Crystals of space group P2/m that contain carbon: density, formation energy and volume per atom

The 7 crystals of space group P2/m that contain carbon in the table below are compared by their density, formation energy and volume per atom, which were computed with VASP at the PBEsol level.

| crystal | density (g/cm³) | formation energy (eV/atom) | volume per atom (Å³) |
|---|---|---|---|
| TiTa2VC4 | 10.4 | -0.7028 | 10.2 |
| Nb6CN5 | 8.4 | -1.1289 | 10.6 |
| Nb6P5C | 6.6 | -0.6962 | 15.1 |
| Hf3CN2 | 13.7 | -1.7143 | 11.6 |
| ZrHf2C2N | 11.1 | -1.3776 | 12.1 |
| HfTa2C3 | 14.1 | -0.8179 | 11.3 |
| TaNb7C8 | 8.8 | -0.6479 | 11.0 |

Knowing the volume per atom of a crystal in this table does not give a clear indication of its formation energy. At 15.1 Å³, the volume per atom of Nb6P5C is the largest in the table, whereas TiTa2VC4 has the smallest volume per atom, with 10.2 Å³.